For 10 crystals of two elements, the formation energy and minimum direct gap given below were computed with Quantum ESPRESSO 7.5 at the PBE level. The mean atomic mass is not a computed quantity but follows directly from the chemical formula.

| crystal | structure | formation energy (eV/atom) | minimum direct gap (eV) | mean atomic mass (u) |
|---|---|---|---|---|
| SiGe4 | I-4m2 | 0.0146 | 0.24 | 63.72 |
| SiGe2 | I-4m2 | 0.0226 | 0.53 | 57.78 |
| Rh2S3 | R-3c | -0.4925 | 0.64 | 60.40 |
| GeO2 | Pa-3 | -1.3683 | 0.80 | 34.88 |
| ZnS | NiAs type | -0.4769 | 1.53 | 48.72 |
| GeSe2 | Fdd2 | -0.2644 | 1.55 | 76.86 |
| YP | zinc blende | -1.1221 | 1.64 | 59.94 |
| TiO2 | Pa-3 | -2.8090 | 1.74 | 26.62 |
| Nb2O5 | Pbam | -2.6344 | 2.69 | 37.97 |
| SiO2 | Pna2_1 | -2.8015 | 5.66 | 20.03 |

Of all entries, SiGe2 shows the highest formation energy, 0.0226 eV/atom, whereas the formation energy of TiO2, -2.8090 eV/atom, is the lowest. The data indicate an inverse tendency: where the formation energy is higher, the minimum direct gap is mostly smaller. One departure from the trend concerns GeSe2 and Rh2S3: the formation energy of GeSe2 is higher (-0.2644 eV/atom versus -0.4925 eV/atom), yet its minimum direct gap (1.55 eV) is larger than that of Rh2S3 (0.64 eV). The 4 crystals that contain oxygen have a mean formation energy of -2.4033 eV/atom, compared with -0.3865 eV/atom for the remaining entries. Although TiO2 and SiO2 have nearly the same formation energy (-2.8090 eV/atom and -2.8015 eV/atom), their minimum direct gap differs clearly, at 1.74 eV and 5.66 eV.